# Transverse speed of sound and shear modulus of crystals that contain indium

Below are 10 crystals that contain indium with their transverse speed of sound and shear modulus, all computed with PET-OMat-S using UPET.

```
crystal              transverse speed of sound (km/s)  shear modulus (GPa)
Sc3AlInN5 (R3m)                                 4.714                114.1
Al3GaIn2P6 (Cm)                                 3.388                 40.6
AlIn5P2N4 (Cm)                                  2.800                 43.4
Al3GaIn4As8 (I-4m2)                             2.548                 30.8
ThIn4C4 (I4/m)                                  2.228                 40.7
In2Ni3Cu3 (Pmm2)                                2.210                 44.5
In12BiSb2As3P6 (P1)                             2.158                 24.2
GaIn3Sb2As2 (Pmm2)                              2.035                 22.1
In4NiCu (I422)                                  1.330                 14.7
InAgSn (Cm)                                     0.896                  6.3
```

Sc3AlInN5 has the highest shear modulus in the table (114.1 GPa), and InAgSn has the lowest shear modulus (6.3 GPa). On the whole, the transverse speed of sound is higher for crystals whose shear modulus is higher. An exception: In2Ni3Cu3 has a higher shear modulus than Al3GaIn2P6 (44.5 GPa against 40.6 GPa), yet its transverse speed of sound is lower (2.210 km/s against 3.388 km/s). Mean shear modulus: 57.2 GPa for the 4 crystals that contain aluminium, 25.4 GPa for the remaining ones.